## Calculated volume per atom, effective electron mass, band gap and effective hole mass for crystals of space group P4/mmm

The table below lists 6 crystals of space group P4/mmm with their volume per atom, effective electron mass, band gap and effective hole mass. All of these values come from PBEsol calculations run in VASP.

```
crystal     volume per atom (Å³)  electron mass (mₑ)  band gap (eV)  hole mass (mₑ)
Rb2LiInCl6                27.101                 0.6           1.15             1.7
Ca4AsPO                   21.680                 0.3           1.12             0.4
CsNaSn2Cl6                32.891                 0.1           0.55             0.1
KLiBr2                    29.017                 0.4           3.92             1.0
Ba3ZnP2O                  30.136                 0.4           0.37             0.3
BaHfIn2O6                 13.547                 0.4           0.95             0.7
```

As a rough pattern, crystals with a larger effective hole mass also tend to have a larger effective electron mass, though not every pair follows it. One pair that breaks the pattern is Ca4AsPO and Ba3ZnP2O. The effective hole mass of Ca4AsPO is 0.4 mₑ and that of Ba3ZnP2O is 0.3 mₑ, yet the effective electron mass of Ca4AsPO, 0.3 mₑ, is smaller than the 0.4 mₑ of Ba3ZnP2O.

Calculations like these do not tell us whether all of these crystals can be made, and some exist only on paper.